Using VASP 6.6.1 with SCAN, we calculated the densities of states near the Fermi level of 8 crystals that contain zirconium. The results are tabulated here. The structures used here come from relaxations with LDA. Mean atomic masses follow directly from the chemical formulae and were not computed.

```
crystal,DOS within 0.2 eV of the Fermi level (states/eV per atom),mean atomic mass (u)
ZrTiSi4 (Amm2),0.21,42
ZrTa3Si4 (Pmm2),0.39,93
Ba6ZrSnO2 (P4/mmm),1.15,107
ZrHfN2 (P-6m2),0.24,74
ZrTaN2 (P-6m2),0.35,75
ZrWSi4 (F222),0.26,65
ZrRu2MoN2 (P4mm),0.76,70
Zr4ZnPt (C2/m),0.66,104
```

A higher mean atomic mass mostly goes with a higher density of states near the Fermi level, though not in every case. This does not hold for ZrTa3Si4 and ZrRu2MoN2: ZrTa3Si4 has the higher mean atomic mass (93 u against 70 u), but its density of states near the Fermi level is lower (0.39 states/eV per atom against 0.76 states/eV per atom). On average, density of states near the Fermi level is 0.29 states/eV per atom for the 3 crystals that contain silicon and 0.63 states/eV per atom for the rest.